Band gaps for a set of crystals of four elements

This table gives calculated values of band gaps for 9 crystals of four elements. The calculations were done with LDA+U in SIESTA 5.4.2. Before these calculations, the crystal structures were relaxed with a different method, PBEsol. Bear in mind that the mean atomic mass needs no calculation of this kind, since it comes straight from the formula. Bear in mind that these calculations cannot show whether every one of these crystals can be made. Some of them exist only on paper.

| crystal | structure | mean atomic mass (u) | band gap (eV) |
|---|---|---|---|
| TiPbSO2 | Pmm2 | 63.83 | 0.505 |
| VMnPb3O8 | R3m | 65.81 | 1.191 |
| Li2TaVO6 | R-3 | 34.18 | 1.555 |
| V2AuSbO7 | C2 | 48.42 | 1.967 |
| Li2TaNbO6 | R-3 | 38.37 | 2.743 |
| CaZr2PbO6 | Pmm2 | 52.57 | 3.191 |
| Li2TiSiO5 | P4/nmm | 18.87 | 3.655 |
| Li2TiGeO5 | P4/nmm | 23.82 | 3.823 |
| ZrHfSi2O8 | I-4m2 | 37.82 | 4.580 |

The largest band gap in this table is that of ZrHfSi2O8, 4.580 eV, while the smallest is that of TiPbSO2, 0.505 eV. Broadly speaking, where the band gap is larger, the mean atomic mass is lower. Not every pair follows this. The mean atomic mass of CaZr2PbO6 (52.57 u) is higher than that of Li2TaVO6 (34.18 u), even though CaZr2PbO6 has a larger band gap, 3.191 eV against 1.555 eV. If we pick out the 3 crystals that contain vanadium, their average band gap is 1.571 eV. For the others, it is 3.083 eV.